The table that follows gathers 13 crystals that contain oxygen together with their density and volume per atom. The values are not measured but calculated, with PBE as implemented in the unnamed code. The mean atomic mass in the table is not a result of the calculations. It follows directly from the chemical formula.

| crystal | structure | mean atomic mass (u) | density (g/cm³) | volume per atom (Å³) |
|---|---|---|---|---|
| LiO | NiAs type | 11.5 | 2.4 | 8.0 |
| Al2O | I4/mmm | 23.3 | 2.5 | 15.2 |
| AlO2 | P6_422 | 19.7 | 3.2 | 10.2 |
| Sb5O | P4/mmm | 104.1 | 3.8 | 45.2 |
| Ga2O | P4/mmm | 51.8 | 4.6 | 18.9 |
| Zr3O8 | P-1 | 36.5 | 4.8 | 12.7 |
| ZnO | I4cm | 40.7 | 4.9 | 13.8 |
| Zn2SbO4 | I4/mmm | 45.2 | 5.6 | 13.3 |
| SnBiO2 | P6/mmm | 89.9 | 6.9 | 21.7 |
| SnO2 | Pa-3 | 50.2 | 7.2 | 11.5 |
| Ta2NbO4 | Amm2 | 74.1 | 7.7 | 16.0 |
| Bi3O | ReO3 type | 160.7 | 8.7 | 30.6 |
| Hf2SiO4 | spinel | 64.2 | 9.2 | 11.6 |

I find that mean atomic mass and density tend to rise together: where the mean atomic mass is higher, the density is usually higher as well. A counterexample: Sb5O (mean atomic mass 104.1 u, density 3.8 g/cm³) and SnO2 (mean atomic mass 50.2 u, density 7.2 g/cm³). The mean atomic mass of Sb5O is higher, yet its density is lower. I attribute the lower density of Sb5O to the room its atoms take up alone: 45.2 Å³ per atom, against 11.5 Å³ in SnO2. This outweighs the greater mean atomic mass of Sb5O. The density ranges from 2.4 g/cm³ for LiO to 9.2 g/cm³ for Hf2SiO4.

I note that volumes from PBE tend to be slightly larger than measured ones, which makes the densities slightly too low.